Maximum zone-centre phonon frequency without LO shift, Debye temperature and minimum optical phonon frequency of crystals that contain silicon

We calculated the maximum zone-centre phonon frequency without LO shift, Debye temperature and minimum optical phonon frequency of 11 crystals that contain silicon with SevenNet-0+D3(BJ), using SevenNet 0.13.0. The results are collected in the table.

```
crystal           max. phonon at Γ, no LO shift (cm⁻¹)  elastic Debye temperature (K)  min. optical phonon at Γ (cm⁻¹)
SiCO4 (C222_1)                                  1140.7                            681                            94.05
TiSiO4 (F222)                                   1098.9                            325                            15.94
Si5SnN8 (F-43m)                                 1087.3                            875                           201.33
ZrSiN2O (Cc)                                     988.8                            456                           109.54
HfSiN2O (Cc)                                     985.3                            390                           101.01
Zr2SiSnO8 (Imm2)                                 811.1                            566                            81.12
SiGe5N8 (F-43m)                                  801.2                            741                           139.87
Mg2TiSiO6 (R3)                                   733.1                            751                           207.87
Mg2HfSiO6 (R3)                                   703.9                            594                           168.63
Mg2ZrSiO6 (R3)                                   703.8                            671                           186.51
Ru4SiGe3 (R3)                                    341.6                            286                            85.34
```

The highest Debye temperature in the table was found for Si5SnN8, at 875 K. The lowest Debye temperature was that of Ru4SiGe3, at 286 K. There was a general trend in the table for the Debye temperature to be higher when the minimum optical phonon frequency was higher. ZrSiN2O and SiCO4 went against the tendency. The minimum optical phonon frequency was higher for ZrSiN2O (109.54 cm⁻¹) than for SiCO4 (94.05 cm⁻¹), while the Debye temperature of ZrSiN2O (456 K) was lower than that of SiCO4 (681 K). The Debye temperature fell steadily along Mg2TiSiO6 751 K, Mg2ZrSiO6 671 K, Mg2HfSiO6 594 K, a series in which one element was replaced by the next one down its group. These calculations said nothing about whether each crystal can be made. Some are known only on paper.